**Table of crystals of two elements with mean nearest-neighbour distance and transverse speed of sound**

The numbers below are calculated, not measured: mean nearest-neighbour distance and transverse speed of sound for 14 crystals of two elements, obtained with r2SCAN+D3(BJ)-ATM in the unnamed code.

```
crystal    structure  mean nearest-neighbour distance (Å)  transverse speed of sound (km/s)
InSe       rock salt                                2.917                             1.545
InSb     zinc blende                                2.826                             2.009
SiSn       rock salt                                2.795                             2.258
SiSn       NiAs type                                2.814                             2.264
InAs     zinc blende                                2.635                             2.278
InP      zinc blende                                2.548                             2.691
SiSn            Pmm2                                2.554                             2.859
SiSn        wurtzite                                2.592                             3.059
RuSe2           Pa-3                                2.472                             3.599
SnO2          rutile                                2.054                             3.770
GeO2          rutile                                1.875                             4.896
ZrC        rock salt                                2.350                             5.146
Al2O3           R-3c                                1.852                             6.465
SiO2          rutile                                1.758                             7.307
```

Of all the entries, InSe has the lowest transverse speed of sound (1.545 km/s), while SiO2 has the highest (7.307 km/s). Looking down the columns, crystals with a higher transverse speed of sound usually show a smaller mean nearest-neighbour distance. SiSn (wurtzite) and InP go against the trend. The transverse speed of sound is higher for SiSn (wurtzite) (3.059 km/s versus 2.691 km/s), but the mean nearest-neighbour distance of SiSn (wurtzite) (2.592 Å) is larger than that of InP (2.548 Å). The mean transverse speed of sound is 5.609 km/s for the 4 crystals that contain oxygen and 2.771 km/s for all the others. In InP 2.691 km/s, InAs 2.278 km/s, InSb 2.009 km/s, one element is replaced by heavier members of the same group, and each step gives a smaller value of the transverse speed of sound.